We collect here the layer spacing and energy above the bulk of 8 sheets that contain phosphorus. MACE-MPA-0+D3(BJ) calculations in MACE provide every value.

| crystal | layer spacing (Å) | energy above the bulk (J/m²) |
|---|---|---|
| SiGeP2 | 6.435 | 0.540 |
| SiP | 6.754 | 0.490 |
| SiGe5P6 | 6.358 | 0.575 |
| Cd2AsPSe6 | 6.710 | 0.348 |
| AgSbP2Se6 | 6.730 | 0.326 |
| Ge2AsP | 6.452 | 0.545 |
| AsPO4 | 4.289 | 0.832 |
| GeP | 6.299 | 0.584 |

The energy above the bulk and the layer spacing mostly move in opposite directions in this table. SiP and Cd2AsPSe6 run against this trend: SiP has the higher energy above the bulk (0.490 J/m² against 0.348 J/m²), yet its layer spacing is larger, 6.754 Å against 6.710 Å. AgSbP2Se6 has the lowest energy above the bulk of the set and AsPO4 the highest, with 0.326 J/m² and 0.832 J/m².